**Data set on crystals that contain tellurium: elastic constant C44, elastic constant C13 and Young's modulus**

The table below lists the elastic constant C44, elastic constant C13 and Young's modulus of 6 crystals that contain tellurium, as calculated with PBE+D3(BJ) in the unnamed plane-wave code.

```
crystal    structure  C44 (GPa)  C13 (GPa)  Young's modulus (GPa)
WTeS           P-6m2      26.97       12.9                 104.82
Bi4Te3Se3       R-3m      30.88       27.1                  58.30
PtSnTe4         P3m1      10.23       28.8                  44.44
AlGaTe2         P3m1      10.20        9.8                  41.92
Bi3Te2O        P-3m1      19.24       30.5                  41.64
In2TeS          P3m1      10.02       14.5                  35.65
```

A broad positive relation between elastic constant C44 and Young's modulus is observed: a higher elastic constant C44 mostly goes with a higher Young's modulus. Compare Bi4Te3Se3 and WTeS: the elastic constant C44 is higher for Bi4Te3Se3 (30.88 GPa against 26.97 GPa), whereas the Young's modulus of Bi4Te3Se3 is lower (58.30 GPa against 104.82 GPa). This does not follow the tendency. Of the crystals listed, WTeS has the highest Young's modulus, 104.82 GPa, and In2TeS has the lowest Young's modulus, 35.65 GPa.